## Survey of defect formation energy and maximum gap near the Fermi level across point defects in crystals that contain lithium

For each of 6 point defects in crystals that contain lithium, the defect formation energy and maximum gap near the Fermi level given in the table were obtained from PBEsol calculations carried out with Quantum ESPRESSO 7.5.

| crystal | crystal structure | defect | defect formation energy (eV) | max. gap near the Fermi level (eV) |
|---|---|---|---|---|
| LiC | Immm | Li vacancy, −1.2% biaxial strain in the (001) plane, cell of 31 atoms | 4.263 | 3.21 |
| NaLiNb2O6 | R3 | Li-on-Na antisite, cell of 40 atoms | -0.273 | 3.19 |
| Li2AgCl3 | Immm | F interstitial, cell of 31 atoms | -1.279 | 2.85 |
| LiScO2 | I4_1/amd | O vacancy, cell of 31 atoms | 6.845 | 2.72 |
| CaLiN | Pnma | Ca-on-Li antisite, cell of 24 atoms | 1.762 | 1.44 |
| LiCoO2 | R-3m | Co vacancy, cell of 27 atoms | 2.428 | 0.61 |

For the crystals listed, defect formation energy and maximum gap near the Fermi level appear to be unrelated, at least in any clear way. The highest defect formation energy in the table belongs to the O vacancy in LiScO2, with 6.845 eV. At the other end of the range lies the F interstitial in Li2AgCl3, with -1.279 eV. Only neutral defects are considered, and the energies refer to exchange of atoms with the pure elements.